Calculated values of substitution energy, change in volume per atom and distance to the site's neighbours across hafnium-doped crystals

This data set lists the substitution energy, change in volume per atom and distance to the site's neighbours of 12 hafnium-doped crystals, all calculated with MACE-MPA-0 in MACE 0.3.16.

| crystal | crystal structure | defect | substitution energy (eV) | change in volume (%) | mean distance to neighbours (Å) |
|---|---|---|---|---|---|
| Sr2TiTaO6 | P4/mmm | Hf-doped, cell of 40 atoms | −0.653 | 1.6 | 2.06 |
| Ta2NbN3 | P3 | Hf-doped, cell of 36 atoms | −1.115 | 0.8 | 2.07 |
| LuTaO4 | P2/c | Hf-doped, cell of 24 atoms | −0.005 | 1.6 | 2.10 |
| TaNb3N4 | P-6m2 | Hf-doped, cell of 32 atoms | −0.605 | 0.6 | 2.24 |
| TaNbC | P3m1 | Hf-doped, cell of 27 atoms | −0.195 | 0.8 | 2.24 |
| ZrWC2 | R-3m | Hf-doped, cell of 28 atoms | −0.237 | −0.3 | 2.29 |
| CdAs2 | I4_122 | Hf-doped, cell of 24 atoms | 0.304 | −1.9 | 2.67 |
| ZrTiMoSi6 | P2 | Hf-doped, cell of 36 atoms | 0.114 | −0.1 | 2.72 |
| TiW | Cmmm | Hf-doped, cell of 32 atoms | 0.478 | 1.0 | 2.81 |
| Nb3Ga | Pm-3n | Hf-doped, cell of 32 atoms | −0.076 | 0.6 | 3.05 |
| ScOs2 | P6_3/mmc | Hf-doped, cell of 36 atoms | −0.065 | 0.0 | 3.09 |
| Pa | fcc | Hf-doped, cell of 27 atoms | 0.224 | −0.6 | 3.26 |

The distance to the site's neighbours ranges from 2.06 Å for Hf-doped Sr2TiTaO6 up to 3.26 Å for Hf-doped Pa. In general, the substitution energy follows the distance to the site's neighbours: where the distance to the site's neighbours is larger, the substitution energy is usually higher too.

An example that runs the other way is Hf-doped ScOs2, whose distance to the site's neighbours of 3.09 Å is larger than the 2.67 Å of Hf-doped CdAs2, while its substitution energy, −0.065 eV, is lower than the 0.304 eV found for Hf-doped CdAs2. A further exception is Hf-doped ZrWC2, which has a larger distance to the site's neighbours than Hf-doped LuTaO4 (2.29 Å against 2.10 Å), yet its substitution energy, at −0.237 eV, is lower than that of Hf-doped LuTaO4, which is −0.005 eV. Splitting the table into the 5 crystals that contain tantalum and all others gives mean distances to the site's neighbours of 2.14 Å and 2.84 Å, respectively. With distances to the site's neighbours of 2.06 Å and 2.10 Å, Hf-doped Sr2TiTaO6 and Hf-doped LuTaO4 are almost alike in this respect, yet their substitution energies differ clearly, at −0.653 eV and −0.005 eV. All defects are neutral, and their energies refer to atoms exchanged with the pure elements.